# Density of states near the Fermi level, maximum atomic spin moment and degree of spin polarisation near the Fermi level of crystals that contain calcium

Using PBE as implemented in GPAW 26.7.0, we computed the density of states near the Fermi level, maximum atomic spin moment and degree of spin polarisation near the Fermi level of 9 crystals that contain calcium, and the table shows them side by side. Before these calculations, the crystal structures were relaxed with PBEsol. No calculation is behind the mean atomic mass. The formula of each crystal determines it.

| crystal | structure | mean atomic mass (u) | DOS within 0.2 eV of the Fermi level (states/eV per atom) | max. spin moment of an atom (μB) | degree of spin polarisation (%) |
|---|---|---|---|---|---|
| CaCoNiSb2 | I-4m2 | 80 | 0.79 | 0.615 | 33 |
| SrCaCr2O5 | Pmmm | 35 | 0.66 | 2.104 | 90 |
| SrCaCo2O5 | Pmmm | 36 | 0.63 | 2.112 | 85 |
| CaZrMn4Si4 | C2/m | 46 | 0.54 | 1.865 | 9 |
| CaHfMn4Si4 | C2/m | 55 | 0.51 | 1.827 | 13 |
| Ba2CaOsO6 | Fm-3m | 60 | 0.48 | 1.149 | 76 |
| Ca2FeNiO6 | P4/mmm | 29 | 0.44 | 2.579 | 31 |
| CaMn2Se3 | P-3m1 | 64 | 0.23 | 4.244 | 21 |
| SrCaMn2O5 | Pmmm | 35 | 0.12 | 3.111 | 33 |

- SrCaMn2O5 has the lowest density of states near the Fermi level in the set, 0.12 states/eV per atom, while that of CaCoNiSb2 is the highest, at 0.79 states/eV per atom.
- Crystals with a larger maximum atomic spin moment tend to have a lower density of states near the Fermi level.
- SrCaCr2O5 and Ba2CaOsO6 do not fit the pattern. The maximum atomic spin moment of SrCaCr2O5, 2.104 μB, is larger than that of Ba2CaOsO6, 1.149 μB, but its density of states near the Fermi level is higher: 0.66 states/eV per atom versus 0.48 states/eV per atom.
- Comparing SrCaCo2O5 with CaHfMn4Si4 gives one more exception. The larger maximum atomic spin moment belongs to SrCaCo2O5, at 2.112 μB against 1.827 μB, but its density of states near the Fermi level of 0.63 states/eV per atom is still higher than the 0.51 states/eV per atom of CaHfMn4Si4.